Mean nearest-neighbour distance, formation energy, density and density of states near the Fermi level of crystals that contain aluminium

We begin with a table of 10 crystals that contain aluminium and their mean nearest-neighbour distance, formation energy, density and density of states near the Fermi level. The values come from calculations with PBEsol, carried out in VASP.

\begin{tabular}{lrrrr}
\hline
crystal & mean nearest-neighbour distance (Å) & formation energy (eV/atom) & density (g/cm³) & DOS within 0.2 eV of the Fermi level (states/eV per atom) \\
\hline
Al2CoNi2 (Imm2) & 2.3877 & -0.26 & 6.6 & 0.94 \\
Mo2AlN (P6\_3/mmc) & 2.2971 & -0.32 & 7.7 & 0.79 \\
Al2CoIr (P2\_1) & 2.4159 & -0.62 & 9.8 & 0.62 \\
MnAlCo2 (Heusler) & 2.4352 & -0.36 & 7.5 & 0.52 \\
Al7Co (P2/m) & 2.6491 & -0.05 & 3.5 & 0.47 \\
Sc3AlPb (Pm-3m) & 2.7379 & 0.07 & 4.7 & 0.46 \\
NbAl6Mo (Cmmm) & 2.6826 & -0.35 & 4.8 & 0.40 \\
Al4CoNiIr2 (I4mm) & 2.5277 & -0.78 & 10.0 & 0.38 \\
Al2AuBi2 (C2/c) & 2.6897 & -0.07 & 9.5 & 0.35 \\
AlCuGe (half-Heusler) & 2.5249 & 0.07 & 5.5 & 0.21 \\
\hline
\end{tabular}

Of all the crystals listed, Al4CoNiIr2 has the highest density, at 10.0 g/cm³. The lowest density belongs to Al7Co, at 3.5 g/cm³. Crystals with a higher density tend to have a lower formation energy. We should not read too much into this tendency. For Al2AuBi2 the density is 9.5 g/cm³ and for NbAl6Mo it is 4.8 g/cm³, so Al2AuBi2 has the higher density. Its formation energy, however, is higher, at -0.07 eV/atom against -0.35 eV/atom.